## Density of states near the Fermi level and maximum atomic spin moment across crystals of space group P3m1

For 6 crystals of space group P3m1, the density of states near the Fermi level and maximum atomic spin moment were calculated with PW91, using FLEUR. The results are collected in the table that follows. The crystal structures used here had previously been relaxed with PBE.

| crystal | DOS within 0.2 eV of the Fermi level (states/eV per atom) | max. spin moment of an atom (μB) |
|---|---|---|
| Co7SiGe | 1.1 | 1.584 |
| Co3Ir2Ru | 1.1 | 1.769 |
| Co3Rh2Ru | 1.1 | 1.799 |
| CoCuAu | 0.9 | 1.795 |
| AlFeAsN | 0.8 | 3.013 |
| InCo2Cu | 0.8 | 1.838 |

Crystals with a larger maximum atomic spin moment tend, on the whole, to have a lower density of states near the Fermi level. The trend fails for Co3Rh2Ru against CoCuAu: Co3Rh2Ru leads in maximum atomic spin moment (1.799 μB against 1.795 μB), but its density of states near the Fermi level is higher (1.1 states/eV per atom against 0.9 states/eV per atom). The spread in maximum atomic spin moment is bounded by Co7SiGe, at 1.584 μB, and AlFeAsN, at 3.013 μB.